Density of states near the Fermi level and work function of films with (001) faces

This table covers 7 films with (001) faces. For each, the density of states near the Fermi level and work function were computed with PBEsol. CP2K was used. Before these calculations, the structures had been relaxed with LDA.

```
crystal       crystal structure                    film  DOS within 0.2 eV of the Fermi level (states/eV per atom)  work function (eV)
TiSi2(001)                 Fddd                   8.4 Å                                                       0.70                3.89
Ni2CuAg(001)                  –  8 Å, Ag at the surface                                                       1.02                4.46
NiCu(001)                     –  8 Å, Cu at the surface                                                       1.26                4.80
AlRu(001)                 P2_13                   7.1 Å                                                       0.88                4.67
TiSi(001)                  Pnma                   4.9 Å                                                       1.14                4.53
YTiO3(001)                 Pnma                   5.2 Å                                                       0.49                2.96
HfSi(001)                  Pnma                  12.9 Å                                                       0.59                4.24
```

When the crystals are compared, a higher density of states near the Fermi level is usually matched by a larger work function. One exception is TiSi2(001) compared with HfSi(001): TiSi2(001) has the higher density of states near the Fermi level of the two (0.70 states/eV per atom against 0.59 states/eV per atom), yet its work function is smaller (3.89 eV against 4.24 eV). The work function ranges from 2.96 eV for YTiO3(001) to 4.80 eV for NiCu(001). Of these crystals, 3 contain titanium. Their mean work function is 3.79 eV. For the others, it is 4.54 eV.